This table holds calculated volume per atom and density for 10 crystals that contain mercury. I ran the calculations in the unnamed plane-wave code at the HSE06 level. The mean atomic mass in the table is not a calculated result. It follows from the formula.

| crystal | structure | volume per atom (Å³) | density (g/cm³) | mean atomic mass (u) |
|---|---|---|---|---|
| Mg2CdHg2Te5 | C222_1 | 34.688 | 5.745 | 120.02 |
| Zn2HgS3 | P1 | 19.814 | 5.972 | 71.25 |
| HgCdTe2 | P3m1 | 35.371 | 6.669 | 142.05 |
| Ag2HgSnSe4 | I-42m | 28.343 | 6.232 | 106.37 |
| Zn3Hg2SeS4 | I-4m2 | 22.804 | 5.858 | 80.45 |
| HgZnTe2 | I-42d | 31.957 | 6.770 | 130.29 |
| CdHgC2N4 | P-3m1 | 13.728 | 5.943 | 49.13 |
| Cd2HgO3 | R-3m | 15.187 | 8.627 | 78.90 |
| Cu2HgSnTeSeS2 | Cm | 24.509 | 6.073 | 89.64 |
| CdHg2Se2S | Cmc2_1 | 28.100 | 6.930 | 117.27 |

As a rule, the volume per atom and the mean atomic mass rise together in this table, though not in every case. One deviation concerns Mg2CdHg2Te5 and HgZnTe2: with 34.688 Å³ against 31.957 Å³, Mg2CdHg2Te5 has the larger volume per atom, yet its mean atomic mass, 120.02 u, is lower than the 130.29 u of HgZnTe2. Of the crystals listed, HgCdTe2 has the largest volume per atom (35.371 Å³) and CdHgC2N4 the smallest volume per atom (13.728 Å³). Whether all of these crystals can actually be made is not settled by calculations like these, and some exist only on paper.